Computed surface energy and mean nearest-neighbour distance for a set of films that contain barium

This table collects the surface energy and mean nearest-neighbour distance of 16 films that contain barium. The values come from MACE-MPA-0 calculations carried out in MACE 0.3.16.

```
crystal,crystal structure,film,surface energy (J/m²),mean nearest-neighbour distance (Å)
BaWO4(001),I4_1/a,9.4 Å,0.41,1.982
BaAu2PbO4(010),C2/m,3.8 Å,0.30,2.099
BaHfO2(11-20),R3m,3.7 Å,-0.05,2.109
Ba2LaTaO6(010),C2/m,9.1 Å,1.14,2.171
BaY2NiO5(100),Immm,7.5 Å,1.18,2.198
BaFe2S3(110),Cmcm,13.6 Å,0.31,2.327
BaSr2O3(10-10),P-3m1,9.6 Å,1.20,2.425
BaPSe3(010),P2_1/c,8.1 Å,0.33,2.443
BaPt4Si4(001),I4/m,4.6 Å,0.89,2.533
Ba2N(11-20),R-3m,7.8 Å,0.16,2.541
BaRu2As2(101),I4/mmm,3.9 Å,1.07,2.619
BaAl2Si2(010),Pnma,8.5 Å,0.77,2.650
BaSi2(10-11),P6/mmm,14.5 Å,0.39,2.713
BaSrPt2Sb6(110),Amm2,8.0 Å,0.29,2.815
BaSn(001),Cmcm,9.4 Å,0.46,3.287
BaPb3(0001),R-3m,5.7 Å,0.25,3.399
```

The highest surface energy in the table belongs to BaSr2O3(10-10) (1.20 J/m²), the lowest to BaHfO2(11-20) (−0.05 J/m²). The data give no clear trend of mean nearest-neighbour distance with surface energy.